The table lists 10 sheets that contain bismuth with their mean nearest-neighbour distance and energy above the bulk. All values were calculated with SevenNet-0+D3(BJ) in SevenNet 0.13.0.

| crystal | form | mean nearest-neighbour distance (Å) | energy above the bulk (J/m²) |
|---|---|---|---|
| BiClO | single layer | 2.573 | 0.416 |
| BiSe2 | single layer | 2.646 | 0.592 |
| Bi3SbTe6 | 2 layers | 3.060 | 0.427 |
| Bi4Se3S3 | 2 layers | 2.814 | 0.360 |
| BiSbTe3 | 2 layers | 3.045 | 0.429 |
| ScBi2SbTe4Se2 | 2 layers | 2.890 | 0.429 |
| LaBiI2O2 | single layer | 2.726 | 0.315 |
| Bi2Te2Se | single layer | 3.048 | 0.389 |
| BiSbSe3 | single layer | 2.861 | 0.405 |
| MnBi2Te4 | single layer | 2.963 | 0.428 |

Knowing the mean nearest-neighbour distance of a crystal here gives no clear hint about its energy above the bulk.